The 14 crystals that contain tellurium in this table are compared by Debye temperature, longitudinal speed of sound, Young's modulus and elastic constant C13. The calculations used PET-OMAD-S and were run in UPET 0.3.1.

| crystal | elastic Debye temperature (K) | longitudinal speed of sound (km/s) | Young's modulus (GPa) | C13 (GPa) |
|---|---|---|---|---|
| LuTlTe2 (R-3m) | 150 | 2.61 | 43.7 | 27.5 |
| In2Te5 (I4/m) | 164 | 2.66 | 38.7 | 12.4 |
| CdHg2Te3 (I-4m2) | 122 | 2.68 | 27.7 | 35.0 |
| Hg2TeSe (R3m) | 132 | 2.76 | 33.8 | 31.0 |
| Hg2TeS (R3m) | 134 | 2.82 | 32.7 | 33.8 |
| ZnIn2Te4 (I-4) | 172 | 2.97 | 41.1 | 22.9 |
| Al2HgTe4 (P-42m) | 168 | 2.99 | 38.1 | 21.3 |
| LiIn2AgTe4 (I-4) | 168 | 3.09 | 37.2 | 27.0 |
| AuSbTe2 (R3m) | 159 | 3.13 | 49.3 | 58.5 |
| CaPbTe2 (P4/mmm) | 191 | 3.30 | 55.5 | 10.2 |
| Zn2Cd4Te3Se3 (P3m1) | 183 | 3.46 | 43.6 | 31.4 |
| Zn5CdTe3S3 (P3m1) | 243 | 4.06 | 61.2 | 33.6 |
| ZnBeTeSe (R3m) | 295 | 4.43 | 83.2 | 30.8 |
| Ge2TeS (R-3m) | 317 | 4.54 | 101.7 | 38.2 |

The Young's modulus is highest for Ge2TeS (101.7 GPa) and lowest for CdHg2Te3 (27.7 GPa). As a rule, a higher Debye temperature goes with a higher Young's modulus, though not in every case. The tendency does not hold for Al2HgTe4 and LuTlTe2. The Debye temperature of Al2HgTe4, 168 K, is higher than that of LuTlTe2, 150 K, but its Young's modulus, 38.1 GPa, is lower than the 43.7 GPa of LuTlTe2. Likewise, ZnIn2Te4 has a higher Debye temperature than AuSbTe2 (172 K versus 159 K), while the Young's modulus of ZnIn2Te4 is lower (41.1 GPa versus 49.3 GPa). Among the 4 crystals that contain mercury, the Young's modulus averages 33.1 GPa, and among the others it averages 55.5 GPa.